**Calculated band gap, density and lattice parameter a of crystals of space group P-43m that contain oxygen**

The table lists the band gap, density and lattice parameter a of 6 crystals of space group P-43m that contain oxygen, calculated with LDA in GPAW 26.7.0. The column of mean atomic mass is derived from the formula alone.

\begin{tabular}{lrrrr}
\hline
crystal & band gap (eV) & density (g/cm³) & mean atomic mass (u) & a (Å) \\
\hline
Mg3ZnO4 & 2.8 & 3.673 & 25 & 4.5055 \\
MgZn3O4 & 1.4 & 5.238 & 36 & 4.4842 \\
Hf3TiO8 & 3.4 & 9.542 & 59 & 4.9838 \\
Hf3GeO8 & 4.3 & 9.892 & 61 & 4.9809 \\
ZrHf3O8 & 4.3 & 9.913 & 63 & 5.0188 \\
Hf3SnO8 & 4.2 & 10.159 & 65 & 5.0377 \\
\hline
\end{tabular}

In most cases, the crystal with the higher mean atomic mass also has the larger band gap. An exception: the mean atomic mass of Hf3SnO8 is higher than that of Hf3GeO8 (65 u against 61 u), but its band gap is smaller (4.2 eV against 4.3 eV).

With LDA, calculated band gaps tend to fall below measured values.